# Maximum atomic spin moment and distance to the site's neighbours for point defects in crystals that contain sulfur

Listed below are 6 point defects in crystals that contain sulfur with their maximum atomic spin moment and distance to the site's neighbours. All values were calculated with PBE+D3(BJ), using VASP 6.6.1.

```
crystal    crystal structure                      defect  max. spin moment of an atom (μB)  mean distance to neighbours (Å)
VMoTe2S2               P-6m2  Al-doped, cell of 24 atoms                             0.867                            2.434
VWTe2S2                P-6m2  Br-doped, cell of 24 atoms                             0.284                            2.519
VMoS4                  P-6m2  In-doped, cell of 24 atoms                             0.411                            2.546
GaS                     R-3m  Pb-doped, cell of 28 atoms                             0.165                            2.725
TiMoTe2S2              P-6m2                      25% Nb                             0.196                            2.756
Sn2SeS3                 P3m1                    5.56% Bi                             0.171                            3.048
```

The smallest distance to the site's neighbours is that of Al-doped VMoTe2S2, 2.434 Å. The largest is that of Sn2SeS3 with 5.56% Bi, 3.048 Å. Crystals with a larger distance to the site's neighbours mostly have a smaller maximum atomic spin moment.

In-doped VMoS4 goes against this. Its distance to the site's neighbours is larger than that of Br-doped VWTe2S2 (2.546 Å against 2.519 Å), yet its maximum atomic spin moment is larger (0.411 μB against 0.284 μB). Taking the 3 crystals that contain vanadium, the distance to the site's neighbours averages 2.500 Å, against 2.843 Å for the remainder.